## Density of states near the Fermi level and outward shift of the neighbours of point defects in crystals that contain molybdenum: calculated values

Below are calculated values of density of states near the Fermi level and outward shift of the neighbours for 12 point defects in crystals that contain molybdenum. All calculations used r2SCAN in VASP.

```
crystal	crystal structure	defect	DOS within 0.4 eV of the Fermi level (states/eV per atom)	mean outward shift of neighbours (Å)
Mo2AlN	P6_3/mmc	N vacancy, cell of 31 atoms	0.611	-0.11
WMoN2	P-6m2	W-on-Mo antisite, cell of 36 atoms	0.535	-0.03
W2MoN3	P-6m2	N vacancy (next to 6 W), cell of 23 atoms	0.481	-0.03
WMoSiC	P3m1	C vacancy, cell of 35 atoms	0.470	0.06
MoAs	P6_3/mmc	Mo vacancy (site 2 of 2), cell of 31 atoms	0.460	-0.08
TaMo2Si2C5	P3m1	C vacancy (site 2 of 5), cell of 39 atoms	0.459	-0.02
Hf2Mo2C3	R3m	Hf vacancy (3-fold site), cell of 27 atoms	0.442	-0.06
NbCr2MoN2	P4mm	Nb-on-Cr antisite (site 2 of 2), cell of 24 atoms	0.408	0.08
TaMoN2	P6_3/mmc	Ta vacancy, cell of 31 atoms	0.316	0.05
WMo3Si8	C2/m	Si vacancy (site 2 of 4), cell of 35 atoms	0.304	-0.01
W2Mo2Si5Ge3	Pm	Ge-on-Mo antisite (next to 3 Ge and 7 Si), cell of 24 atoms	0.293	0.06
Zr3MoC4	R-3m	C vacancy (next to 6 Zr), cell of 31 atoms	0.256	0.08
```

Crystals with a larger outward shift of the neighbours mostly have a lower density of states near the Fermi level. One exception is the C vacancy in WMoSiC against the Hf vacancy in Hf2Mo2C3: the C vacancy in WMoSiC has the larger outward shift of the neighbours (0.06 Å against −0.06 Å), yet its density of states near the Fermi level is higher (0.470 states/eV per atom against 0.442 states/eV per atom).